### Densities of states near the Fermi level of crystals of space group P2_1/m

None of the values below were measured. The densities of states near the Fermi level of these 10 crystals of space group P2_1/m were calculated with LDA in FLEUR. The atoms sit where a prior relaxation with PBE placed them. The column for mean atomic mass is the exception here: it is read off the formula, not computed.

```json
[
  {"crystal": "ZrHfSi2", "mean atomic mass (u)": 81.5, "DOS within 0.2 eV of the Fermi level (states/eV per atom)": 0.246},
  {"crystal": "CoPtB2", "mean atomic mass (u)": 68.9, "DOS within 0.2 eV of the Fermi level (states/eV per atom)": 0.501},
  {"crystal": "AuPtSi2", "mean atomic mass (u)": 112.1, "DOS within 0.2 eV of the Fermi level (states/eV per atom)": 0.309},
  {"crystal": "NiPdGe2", "mean atomic mass (u)": 77.6, "DOS within 0.2 eV of the Fermi level (states/eV per atom)": 0.355},
  {"crystal": "Cu2AgSn", "mean atomic mass (u)": 88.4, "DOS within 0.2 eV of the Fermi level (states/eV per atom)": 0.283},
  {"crystal": "CoNiCuSn", "mean atomic mass (u)": 75.0, "DOS within 0.2 eV of the Fermi level (states/eV per atom)": 1.023},
  {"crystal": "FeCoB2", "mean atomic mass (u)": 34.1, "DOS within 0.2 eV of the Fermi level (states/eV per atom)": 0.738},
  {"crystal": "NiPdSi2", "mean atomic mass (u)": 55.3, "DOS within 0.2 eV of the Fermi level (states/eV per atom)": 0.328},
  {"crystal": "PdPtSi2", "mean atomic mass (u)": 89.4, "DOS within 0.2 eV of the Fermi level (states/eV per atom)": 0.251},
  {"crystal": "TiTaSi2", "mean atomic mass (u)": 71.2, "DOS within 0.2 eV of the Fermi level (states/eV per atom)": 0.539}
]
```

By and large, the higher the mean atomic mass, the lower the density of states near the Fermi level. AuPtSi2 and ZrHfSi2 go against this tendency. AuPtSi2 has the higher mean atomic mass (112.1 u against 81.5 u), yet its density of states near the Fermi level is higher than that of ZrHfSi2: 0.309 states/eV per atom compared with 0.246 states/eV per atom. A further case is CoNiCuSn set beside NiPdSi2. Here the higher mean atomic mass belongs to CoNiCuSn, 75.0 u against 55.3 u, yet CoNiCuSn comes out with a density of states near the Fermi level of 1.023 states/eV per atom, which is higher than the 0.328 states/eV per atom of NiPdSi2. Among the 3 crystals that contain cobalt, the mean density of states near the Fermi level is 0.754 states/eV per atom. For all the others it is 0.330 states/eV per atom.